I ran 12 crystals of space group P-3m1 through GPAW 26.7.0 at the PBE0@PBE level. The table gives their minimum direct gaps. The structures were relaxed first, with PBE+D3(BJ). These calculations used them as they were. The mean atomic mass is not a result of the runs. It comes from the formula.

| crystal | mean atomic mass (u) | minimum direct gap (eV) |
|---|---|---|
| Mg2H2O3 | 14.09 | 6.6 |
| AlBN2 | 16.45 | 4.3 |
| ZrMo2O8 | 37.37 | 5.7 |
| Pd3P2S8 | 49.05 | 3.5 |
| GaInS2 | 62.17 | 2.5 |
| Zr2Hf2SnS10 | 65.25 | 3.3 |
| ZrHfS4 | 66.33 | 3.3 |
| ZrHf3S8 | 73.60 | 2.5 |
| Hf3SnS8 | 75.89 | 3.3 |
| Sn2Se3S | 84.40 | 2.1 |
| GaInSe2 | 85.62 | 1.8 |
| Hf5Se2S8 | 87.12 | 2.9 |

The largest minimum direct gap in the table belongs to Mg2H2O3 (6.6 eV). The smallest belongs to GaInSe2 (1.8 eV). There is a rough inverse trend. A higher mean atomic mass mostly comes with a smaller minimum direct gap. It doesn't hold for every pair. Hf3SnS8 has a mean atomic mass of 75.89 u and GaInS2 one of 62.17 u. Still, the minimum direct gap of Hf3SnS8 (3.3 eV) is larger than that of GaInS2 (2.5 eV). Hf5Se2S8 and Sn2Se3S are another exception. Hf5Se2S8 has the higher mean atomic mass, 87.12 u against 84.40 u. Still, its minimum direct gap is larger, 2.9 eV against 2.1 eV.